The minimum direct gaps listed here for 13 crystals of space group R-3 are calculated values. We obtained them with G0W0@PBE in VASP 6.6.1. All crystal structures were first relaxed with PBEsol, and the calculations were then done on those structures. The mean atomic mass is included for reference. It follows from the formula and involves no calculation of the crystal.

```
crystal	mean atomic mass (u)	minimum direct gap (eV)
ZnPtF6	47	5.125
CsNbF6	42	9.702
CsBrF6	41	6.984
Li2TaNbO6	38	4.302
BaZrB2O6	35	6.652
MgHfB2O6	32	7.686
LiNbO3	30	5.744
ZnSiO3	28	6.319
Al3GaO6	25	7.393
ScAlO3	24	7.100
MgZrB2O6	23	6.840
LiPF6	19	12.992
MgTiB2O6	19	5.092
```

Sorting by mean atomic mass does not put the crystals in any recognisable order of minimum direct gap. Take the series MgTiB2O6 5.092 eV, MgZrB2O6 6.840 eV, MgHfB2O6 7.686 eV. One element is replaced by the next one down its group each time, and each step raises the minimum direct gap. The mean minimum direct gap is 8.701 eV among the 4 crystals that contain fluorine and 6.348 eV among the others.